# Table of volume per atom and Fermi velocity: crystals of space group P4/mmm

Values: volume per atom and Fermi velocity of 17 crystals of space group P4/mmm, obtained from revTPSS calculations run in VASP 6.6.1. No calculation is needed for the mean atomic mass: the formula gives it.

| crystal | mean atomic mass (u) | volume per atom (Å³) | mean Fermi velocity (×10⁵ m/s) |
|---|---|---|---|
| TaNbC2 | 74.47 | 11.1 | 8.670 |
| TaNbN2 | 75.47 | 10.8 | 8.532 |
| ZrGeN2 | 47.97 | 12.0 | 7.064 |
| ZrNbC2 | 52.04 | 12.0 | 6.748 |
| AlCu2Rh | 64.25 | 12.4 | 6.487 |
| ZrTiCN | 41.28 | 11.3 | 6.271 |
| NbVC2 | 41.97 | 10.1 | 5.181 |
| HfMoN2 | 75.61 | 10.8 | 5.112 |
| TaRu | 141.01 | 15.6 | 4.957 |
| ZrAl | 59.10 | 18.9 | 4.913 |
| AlGaRu2 | 74.71 | 13.3 | 4.510 |
| Al2RhIr | 87.27 | 13.3 | 4.494 |
| TiMo | 71.91 | 16.0 | 4.120 |
| TiAl | 37.42 | 15.9 | 3.823 |
| TiRh | 75.39 | 14.5 | 3.652 |
| AlGaIr2 | 120.29 | 13.5 | 3.594 |
| PdPt | 150.75 | 14.8 | 3.343 |

ZrAl has the largest volume per atom in the table, 18.9 Å³, and NbVC2 the smallest, 10.1 Å³. Where the volume per atom is larger, the Fermi velocity tends to be lower. ZrAl goes against this: its volume per atom is larger than that of AlGaIr2 (18.9 Å³ against 13.5 Å³), yet its Fermi velocity is higher (4.913 ×10⁵ m/s against 3.594 ×10⁵ m/s). TaNbC2 and ZrTiCN almost match in volume per atom (11.1 Å³ against 11.3 Å³). Their Fermi velocities, 8.670 ×10⁵ m/s and 6.271 ×10⁵ m/s, do not. For the 4 crystals that contain niobium, the volume per atom averages 11.0 Å³. For the others it averages 14.0 Å³.